Table of substitution energy and distance to the site's neighbours for bismuth-doped crystals

Calculations with SevenNet-l3i5 in SevenNet 0.13.0 gave substitution energy and distance to the site's neighbours for 10 bismuth-doped crystals, as tabulated below.

```
crystal,crystal structure,defect,substitution energy (eV),mean distance to neighbours (Å)
SiC,P6_3mc,"Bi-doped, cell of 32 atoms",5.63,2.18
BaSrZrTiO6,F-43m,"Bi-doped, cell of 40 atoms",7.30,2.20
CdSnO3,Pnma,"Bi-doped, cell of 40 atoms",2.30,2.23
TiGeO4,Pnc2,"Bi-doped, cell of 24 atoms",6.89,2.25
CaLa2SnO6,R-3,"Bi-doped, cell of 40 atoms",2.72,2.26
PtSeS,–,"Bi-doped, sheet, cell of 36 atoms",0.17,2.77
CdCuGe,Ima2,"Bi-doped, cell of 24 atoms",0.07,2.93
TaSe2,–,"Bi-doped, sheet, cell of 36 atoms",1.40,3.03
Hf3TeS5,–,"Bi-doped, sheet, cell of 36 atoms",1.81,3.11
Sb,R-3m,"Bi-doped, cell of 32 atoms",-0.01,3.24
```

In most pairs of crystals, the one with the higher substitution energy has the smaller distance to the site's neighbours. Bi-doped Hf3TeS5 and Bi-doped PtSeS run against this tendency. Bi-doped Hf3TeS5 has the higher substitution energy, 1.81 eV against 0.17 eV, yet its distance to the site's neighbours is larger: 3.11 Å against 2.77 Å. Bi-doped Sb has the largest distance to the site's neighbours, 3.24 Å, and Bi-doped SiC the smallest, 2.18 Å. All defects are neutral, and the energies refer to exchange of atoms with the pure elements.